## Properties of crystals of three elements: net spin moment per atom and band gap

Listed here are net spin moment per atom and band gap for 6 crystals of three elements. The values were obtained from calculations with PBEsol+U in Quantum ESPRESSO. The geometries used here were obtained from an earlier relaxation with PBE. The mean atomic mass is not a calculated result. It follows directly from the chemical formula.

| crystal | structure | mean atomic mass (u) | net moment per atom (μB) | band gap (eV) |
|---|---|---|---|---|
| Cr2CdS4 | spinel | 49.23 | 0.86 | 0.9 |
| Cr3FeO6 | R3 | 30.78 | 0.20 | 1.8 |
| FeCoF4 | Cmmm | 31.80 | 0.17 | 2.1 |
| YFeO3 | R3c | 38.55 | 0.00 | 2.7 |
| KNiF3 | cubic perovskite | 30.96 | 0.00 | 4.8 |
| TiMnO3 | R3c | 30.16 | 0.00 | 2.1 |

The largest band gap in the table is found for KNiF3 (4.8 eV), the smallest for Cr2CdS4 (0.9 eV). Where the band gap is larger, the net spin moment per atom is usually smaller.